In this section I turn to 10 sheets that contain chlorine. Their energy above the bulk, band gap and electron affinity, as listed below, come from calculations with r2SCAN+D3(BJ) that I carried out in VASP 6.6.1.

```
crystal            form  energy above the bulk (J/m²)  band gap (eV)  electron affinity (eV)
CuCl2          3 layers                          0.23           0.71                    6.39
VClO           2 layers                          0.26           0.19                    5.54
BiClO          2 layers                          0.44           3.09                    4.64
InSb2S4Cl      2 layers                          0.46           1.85                    4.26
ScCl3          2 layers                          0.19           4.32                    4.21
YCl3       single layer                          0.15           5.59                    3.16
CaMg2Cl6   single layer                          0.19           6.20                    2.40
AlCl3          4 layers                          0.20           5.97                    2.17
BeCl2      single layer                          0.23           6.57                    1.42
AlClO      single layer                          0.24           6.96                    1.26
```

- No crystal in the table exceeds AlClO in band gap (6.96 eV), and none falls below VClO (0.19 eV).
- I find that electron affinity and band gap tend to move in opposite directions: where the electron affinity is larger, the band gap is usually smaller.
- A counterexample: CuCl2 (electron affinity 6.39 eV, band gap 0.71 eV) and VClO (electron affinity 5.54 eV, band gap 0.19 eV). The electron affinity of CuCl2 is larger, yet its band gap is larger.